### Point defects in crystals that contain indium: change in volume per atom and distance to the site's neighbours

We start from a table of 12 point defects in crystals that contain indium. The columns give the change in volume per atom and distance to the site's neighbours, which were obtained from GFN1-xTB calculations run in tblite.

| crystal | crystal structure | defect | change in volume (%) | mean distance to neighbours (Å) |
|---|---|---|---|---|
| GaIn4As3P2 | R3m | 16.7% Te | 2.74 | 2.844 |
| In5AsP4 | R3m | 8.33% Sn | 2.41 | 2.768 |
| In7As4P3 | R3 | Se-doped, cell of 28 atoms | 1.32 | 2.689 |
| AlGa2In3As6 | P3m1 | Te-doped, cell of 36 atoms | 1.00 | 2.644 |
| AlGa2InAs4 | R3m | Sb-doped, cell of 32 atoms | 0.96 | 2.620 |
| AlGa2InP4 | P-42m | Hg-doped, cell of 32 atoms | 0.98 | 2.619 |
| Ga3InP4 | R3m | Cd-doped, +3% biaxial strain in the (0001) plane, cell of 32 atoms | 0.93 | 2.605 |
| Ga2In3As4P | R3m | Hg-doped, cell of 30 atoms | 0.06 | 2.596 |
| Al2GaInP4 | P-42m | Sn-doped, cell of 32 atoms | 0.17 | 2.579 |
| AlInP2 | P3m1 | 16.7% Zn | 1.28 | 2.531 |
| Ga5In2As2P5 | R3m | S-doped, cell of 42 atoms | 0.72 | 2.489 |
| Ga2InP3 | Cm | As-doped, −3.6% biaxial strain in the (11-20) plane, cell of 24 atoms | 0.24 | 2.484 |

Now compare change in volume per atom with distance to the site's neighbours. On the whole, the crystals with a larger change in volume per atom are also the ones whose distance to the site's neighbours is larger. A departure from this is found for AlInP2 with 16.7% Zn and Sb-doped AlGa2InAs4. Although the change in volume per atom of AlInP2 with 16.7% Zn is larger (1.28 % versus 0.96 %), its distance to the site's neighbours is smaller (2.531 Å versus 2.620 Å).